Calculations with LDA in CP2K give the electron affinity and minimum direct gap listed below for 15 films with (11-20) faces that contain oxygen. Prior to the calculations, each crystal structure had been relaxed with PBEsol.

```
crystal,crystal structure,film,electron affinity (eV),minimum direct gap (eV)
GaInCu2O4(11-20),P-3m1,7.8 Å,4.79,0.2
InCuO2(11-20),P6_3/mmc,6.6 Å,4.82,0.3
MgPbO3(11-20),R3c,8.1 Å,6.48,0.7
ZnCdO2(11-20),P3m1,6.8 Å,5.33,0.9
Zn3CdO4(11-20),P3m1,8.2 Å,5.31,0.9
TiAlBi2O6(11-20),R-3,11.1 Å,4.05,1.0
AlAgO2(11-20),R-3m,7.2 Å,4.08,1.4
AlInO3(11-20),R3c,7.7 Å,5.25,1.7
Sc2SeSO(11-20),P6_3mc,7.1 Å,3.55,1.8
MgZnO2(11-20),P3m1,9.8 Å,4.06,2.0
PbSbAsO6(11-20),P312,7.7 Å,5.10,2.4
MgO(11-20),wurtzite,6.6 Å,3.00,2.8
YScO3(11-20),R3c,5.5 Å,2.98,3.3
ScAlO3(11-20),R3c,5.1 Å,3.29,3.5
Y2ScAlO6(11-20),R-3,10.9 Å,2.71,3.7
```

The electron affinity is largest for MgPbO3(11-20), at 6.48 eV, and smallest for Y2ScAlO6(11-20), at 2.71 eV. The minimum direct gap broadly runs against the electron affinity: where the electron affinity is larger, the minimum direct gap is mostly smaller. One exception concerns PbSbAsO6(11-20) and TiAlBi2O6(11-20). The electron affinity is larger for PbSbAsO6(11-20) (5.10 eV) than for TiAlBi2O6(11-20) (4.05 eV), while the minimum direct gap of PbSbAsO6(11-20), at 2.4 eV, is larger than that of TiAlBi2O6(11-20), at 1.0 eV. Similarly, ZnCdO2(11-20) and GaInCu2O4(11-20) do not conform. The electron affinity of ZnCdO2(11-20), 5.33 eV, is larger than the 4.79 eV of GaInCu2O4(11-20). Even so, the minimum direct gap of ZnCdO2(11-20) (0.9 eV) is larger than that of GaInCu2O4(11-20) (0.2 eV). Averaged over the 4 crystals that contain scandium, the electron affinity is 3.13 eV. For the remaining crystals the mean is 4.75 eV.